# Results for single layers: band gap and ionisation energy

r2SCAN+rVV10 calculations in VASP give the band gap and ionisation energy shown below for 9 single layers. These calculations use structures relaxed with PBE+D3(BJ).

| crystal | band gap (eV) | ionisation energy (eV) |
|---|---|---|
| Bi2Se2S | 1.276 | 6.246 |
| As2O3 | 4.327 | 6.498 |
| TiBrN | 0.881 | 6.554 |
| ZrBrN | 1.930 | 6.613 |
| GeP | 1.938 | 5.862 |
| AlHO2 | 5.013 | 6.023 |
| HfBrN | 2.324 | 6.559 |
| PbI2 | 2.975 | 6.617 |
| CdHgBr4 | 2.589 | 7.372 |

Sorting by the band gap gives no clear trend in the ionisation energy. Values of ionisation energy run from 5.862 eV (GeP) up to 7.372 eV (CdHgBr4).